# Calculated lattice parameter a and bulk modulus of crystals of space group Pc that contain phosphorus

The lattice parameter a and bulk modulus of 7 crystals of space group Pc that contain phosphorus were calculated with PET-MAD-S 1.6 in UPET 0.3.1, and the results are collected in the following table.

```
crystal         a (Å)  bulk modulus (GPa)
TaNbP2           4.72               170.4
TaNbAsP          4.81               165.2
Al3Ga3Sb2As2P2   5.78                63.7
ZnPdP4           5.96                96.5
HgPdP4           6.27                76.4
CdPdP4           6.40                76.1
In4As3P          7.41                57.6
```

The lattice parameter a is largest for In4As3P, at 7.41 Å, and smallest for TaNbP2, at 4.72 Å. The bulk modulus and the lattice parameter a tend to move in opposite directions: where the bulk modulus is higher, the lattice parameter a is usually smaller.

One exception is HgPdP4 compared with Al3Ga3Sb2As2P2. Its bulk modulus of 76.4 GPa exceeds the 63.7 GPa of Al3Ga3Sb2As2P2, while its lattice parameter a of 6.27 Å is larger than the 5.78 Å of Al3Ga3Sb2As2P2. The series ZnPdP4 5.96 Å, CdPdP4 6.40 Å, HgPdP4 6.27 Å replaces a single element by the next one down its group, yet the lattice parameter a rises at some steps and falls at others.